The table below lists the density and volume per atom of 14 crystals that contain ruthenium, calculated with PET-OMat-S in UPET. Mean atomic masses were derived from the formulas, not obtained from the calculations.

\begin{tabular}{lrrr}
\hline
crystal & density (g/cm³) & volume per atom (Å³) & mean atomic mass (u) \\
\hline
Ce2Pt3Ru3B4 (P6/mmm) & 12.076 & 13.888 & 101.0 \\
Co2NiRu3 (Cmmm) & 10.835 & 12.255 & 80.0 \\
Co3Ni2Ru (Pmmm) & 9.605 & 11.389 & 65.9 \\
Ru2Si (P6\_3/mmc) & 9.506 & 13.405 & 76.7 \\
TiNbAl3IrRu4 (Amm2) & 9.424 & 14.417 & 81.8 \\
Mn2RuSi (F-43m) & 8.241 & 12.042 & 59.8 \\
ZrRuN2 (P-3m1) & 8.083 & 11.315 & 55.1 \\
Ga3Ru (P4\_2/mnm) & 7.092 & 18.159 & 77.6 \\
BaSrRu2O6 (Imm2) & 6.731 & 12.904 & 52.3 \\
CoPtRuSi6 (I4mm) & 6.548 & 14.754 & 58.2 \\
EuYAl6Ru4 (P6/mmm) & 6.341 & 17.611 & 67.3 \\
Al5Ni2IrRu (Pmm2) & 6.310 & 15.952 & 60.6 \\
NiRuSi4 (P4/mmm) & 5.271 & 14.287 & 45.4 \\
FeRuO3 (R3m) & 5.229 & 13.015 & 41.0 \\
\hline
\end{tabular}

Crystals with a higher mean atomic mass mostly have a higher density as well, though not in every case. One exception: EuYAl6Ru4 has the higher mean atomic mass (67.3 u against 55.1 u for ZrRuN2), yet its density (6.341 g/cm³) is lower than that of ZrRuN2 (8.083 g/cm³). Although the atoms of EuYAl6Ru4 are heavier than those of ZrRuN2, its volume per atom of 17.611 Å³, against 11.315 Å³, makes it the less dense of the two. Density ranges from 5.229 g/cm³ for FeRuO3 up to 12.076 g/cm³ for Ce2Pt3Ru3B4. Some of these crystals exist only on paper, and calculations like these do not tell which ones can be made.